We calculated the mean nearest-neighbour distance, formation energy and density of 10 crystals that contain cobalt with PBEsol, running the calculations in SIESTA. The table gathers the results. The mean atomic mass in the table is not a result of the calculations. It follows directly from the chemical formula.

| crystal | structure | mean nearest-neighbour distance (Å) | formation energy (eV/atom) | density (g/cm³) | mean atomic mass (u) |
|---|---|---|---|---|---|
| MgCo2S4 | spinel | 2.28 | −0.8023 | 3.96 | 38.63 |
| CoNi2PdSi8 | Cm | 2.33 | −0.4173 | 5.17 | 42.28 |
| VCoSi | half-Heusler | 2.33 | −0.5905 | 5.89 | 45.99 |
| Hf2CoNi2Si4 | Imm2 | 2.38 | −0.3535 | 7.93 | 71.74 |
| CoGe | P2_13 | 2.37 | −0.2440 | 9.09 | 65.78 |
| Co2Ni | CdI2 type | 2.43 | 0.0006 | 9.39 | 58.85 |
| ZnCoRuGe | F-43m | 2.53 | −0.1533 | 9.92 | 74.50 |
| In6CoCu2Au3 | P2/m | 2.70 | −0.0171 | 10.04 | 122.15 |
| Hf2CoPt2Si4 | Imm2 | 2.43 | −0.4979 | 10.18 | 102.05 |
| Co2Ni9Pt | P4/mmm | 2.44 | −0.0079 | 10.80 | 70.10 |

Scanning the mean nearest-neighbour distance column, you will find the largest value for In6CoCu2Au3, at 2.70 Å, and the smallest for MgCo2S4, at 2.28 Å. There is a tendency here, though not a strict law. A higher density generally goes with a larger mean nearest-neighbour distance. The trend breaks for Hf2CoPt2Si4 and ZnCoRuGe: Hf2CoPt2Si4 has a higher density (10.18 g/cm³, against 9.92 g/cm³ for ZnCoRuGe), but the mean nearest-neighbour distance of Hf2CoPt2Si4 is smaller, at 2.43 Å against 2.53 Å.